The values in the following table are the transverse speed of sound, minimum optical phonon frequency and heat capacity at 300 K of 13 crystals with the half-Heusler structure that contain germanium. I obtained them from PET-OMAD-S calculations carried out in UPET.

| crystal | transverse speed of sound (km/s) | min. optical phonon at Γ (cm⁻¹) | isobaric heat capacity at 300 K (J/(K·mol of atoms)) |
|---|---|---|---|
| ZrPdGe | 2.378 | 183.44 | 23.81 |
| LiAlGe | 3.623 | 288.61 | 22.30 |
| ZrPtGe | 2.383 | 177.37 | 23.81 |
| LiInGe | 2.445 | 181.59 | 23.96 |
| TiNiGe | 3.486 | 241.26 | 22.89 |
| TiPdGe | 2.577 | 208.92 | 23.47 |
| TiPtGe | 2.399 | 198.89 | 23.38 |
| NaAlGe | 2.984 | 236.15 | 23.87 |
| HfNiGe | 2.626 | 193.30 | 23.59 |
| ScAuGe | 2.107 | 162.97 | 23.91 |
| LiGaGe | 2.776 | 212.68 | 23.30 |
| LiTlGe | 1.721 | 146.48 | 24.52 |
| HfPtGe | 2.120 | 169.40 | 24.08 |

I see a general tendency for the minimum optical phonon frequency to be lower in crystals whose heat capacity at 300 K is higher. The minimum optical phonon frequency of NaAlGe is higher than that of TiPtGe (236.15 cm⁻¹ against 198.89 cm⁻¹), even though NaAlGe has the higher heat capacity at 300 K (23.87 J/(K·mol of atoms) against 23.38 J/(K·mol of atoms)). The heat capacity at 300 K hardly differs between NaAlGe (23.87 J/(K·mol of atoms)) and ScAuGe (23.91 J/(K·mol of atoms)), yet the minimum optical phonon frequency does: 236.15 cm⁻¹ against 162.97 cm⁻¹.